## Films that contain sulfur: surface energy and minimum direct gap

The following table holds calculated values. It gives the surface energy and minimum direct gap for 7 films that contain sulfur. The calculations used PBEsol in VASP 6.6.1.

| crystal | crystal structure | film | surface energy (J/m²) | minimum direct gap (eV) |
|---|---|---|---|---|
| GeSnS2(010) | Cm | 5.9 Å | 0.4 | 0.638 |
| Pb4TeSe2S(110) | P4mm | 6.1 Å | 0.2 | 1.031 |
| Pb2SeS(100) | Pmn2_1 | 8.6 Å | 0.3 | 1.115 |
| Ga2S3(010) | Cc | 12.8 Å | 0.5 | 1.683 |
| Cd5Se2S3(11-20) | R3m | 4.2 Å | 0.3 | 2.022 |
| K2S(111) | antifluorite | 4.2 Å | 0.2 | 2.160 |
| MgZn3SeS3(010) | Cm | 7.8 Å | 0.4 | 2.633 |

The minimum direct gap does not follow the surface energy in any clear way here. Among these crystals, the minimum direct gap is largest for MgZn3SeS3(010) (2.633 eV). It is smallest for GeSnS2(010) (0.638 eV).